Calculations with r2SCAN+rVV10, run in VASP, supplied the formation energies of the 10 crystals that contain selenium collected in the table below. The mean atomic mass does not come from the calculations at all but simply from the composition in the formula.

| crystal | formation energy (eV/atom) | mean atomic mass (u) |
|---|---|---|
| W3MoTe4Se4 (Pm) | -0.34 | 123 |
| ZrGaIn7Se7 (P3m1) | -0.52 | 95 |
| Ge4Te3Se (Pmc2_1) | -0.06 | 94 |
| ReMo3Se8 (Imm2) | -0.60 | 92 |
| In2SeS (Cm) | -0.69 | 85 |
| ZrMoSe4 (P-6m2) | -1.00 | 84 |
| Nb2WMoSe6S2 (Pmm2) | -0.91 | 84 |
| Ge6Te2Se3S (C2/m) | -0.10 | 80 |
| TiMoTeSeS2 (P3m1) | -0.96 | 69 |
| As4SeS (P-3m1) | -0.03 | 68 |

The highest formation energy in the table belongs to As4SeS, at -0.03 eV/atom, while ZrMoSe4 sits at the other end with -1.00 eV/atom. Comparing the mean atomic mass with the formation energy reveals no obvious pattern among these crystals. Close as TiMoTeSeS2 and As4SeS are in mean atomic mass (69 u and 68 u), they stand well apart in formation energy: -0.96 eV/atom for TiMoTeSeS2, -0.03 eV/atom for As4SeS. A mean formation energy of -0.76 eV/atom for the 5 crystals that contain molybdenum stands against -0.28 eV/atom for all the others.